The table below gives the outward shift of the neighbours and maximum shift of a host atom for 12 point defects in crystals that contain tellurium. All values were obtained from PBE+D3(BJ) calculations carried out in Quantum ESPRESSO.

| crystal | crystal structure | defect | mean outward shift of neighbours (Å) | max. shift of a host atom (Å) |
|---|---|---|---|---|
| Ga2In2TeSe3 | P3m1 | Se vacancy (site 2 of 3), −3% biaxial strain in the (0001) plane, cell of 31 atoms | -0.305 | 0.31 |
| Ga3InTeSe3 | P3m1 | Se vacancy (site 2 of 3), −2.4% biaxial strain in the (0001) plane, cell of 31 atoms | -0.282 | 0.29 |
| AlCuSb2Te5 | P3m1 | Al-on-Cu antisite, cell of 36 atoms | 0.040 | 0.26 |
| As2TeC2 | P-3m1 | As vacancy, cell of 34 atoms | 0.178 | 0.23 |
| Te | P3_121 | Te vacancy, cell of 26 atoms | -0.215 | 0.22 |
| BiTe | P-3m1 | Bi vacancy (site 1 of 3), cell of 35 atoms | -0.036 | 0.21 |
| GaIn3Te2Se2 | P3m1 | In-on-Ga antisite, cell of 32 atoms | 0.126 | 0.19 |
| BiSb3Te6 | R3m | Sb vacancy (site 2 of 3), cell of 29 atoms | -0.042 | 0.18 |
| Bi2Te3 | R-3m | Te vacancy (6-fold site), −2.25% biaxial strain in the (0001) plane, cell of 34 atoms | -0.159 | 0.17 |
| Bi2SbTe3 | P3m1 | Sb vacancy (site 2 of 2), cell of 35 atoms | -0.060 | 0.17 |
| Bi3Te2Se | P3m1 | Se-on-Te antisite (site 4 of 4), cell of 36 atoms | -0.089 | 0.10 |
| Sb2Te3 | R-3m | Te-on-Sb antisite, cell of 35 atoms | 0.027 | 0.05 |

With a maximum shift of a host atom of 0.31 Å, the Se vacancy in Ga2In2TeSe3 stands at the upper end of the range, while the Te-on-Sb antisite in Sb2Te3, at 0.05 Å, marks the lower end. We find no evident connection between the maximum shift of a host atom and the outward shift of the neighbours for this set of crystals. Averaged over the 3 crystals that contain indium, the maximum shift of a host atom is 0.26 Å, against 0.18 Å for the others.